None of the numbers in this table were measured. They are the densities of states near the Fermi level of 10 crystals that contain titanium, computed with r2SCAN in VASP. The crystal structures used here had been relaxed beforehand with a different method, PBEsol. One column is different in kind: the mean atomic mass is simply worked out from the formula of each crystal.

\begin{tabular}{lrrr}
\hline
crystal & structure & mean atomic mass (u) & DOS within 0.2 eV of the Fermi level (states/eV per atom) \\
\hline
LuTiGe & P4/nmm & 98.5 & 0.717 \\
HfTiGe2 & Amm2 & 92.9 & 0.373 \\
HfTiCN & R3m & 63.1 & 0.285 \\
ZrHfTi2Si4 & Pmmm & 59.7 & 0.510 \\
TiWSi4 & F222 & 57.3 & 0.290 \\
Ti5Nb & Pmm2 & 55.4 & 1.097 \\
Ti3Ni5 & Im-3m & 54.6 & 1.102 \\
Ti3Al4Mo3 & Amm2 & 53.9 & 0.367 \\
HfTi3CN3 & P4mm & 47.0 & 0.340 \\
TiNiSi & P-62m & 44.9 & 0.565 \\
\hline
\end{tabular}

The density of states near the Fermi level ranges from 0.285 states/eV per atom for HfTiCN up to 1.102 states/eV per atom for Ti3Ni5. The mean atomic mass does not appear to follow the density of states near the Fermi level in any clear way for this set of crystals.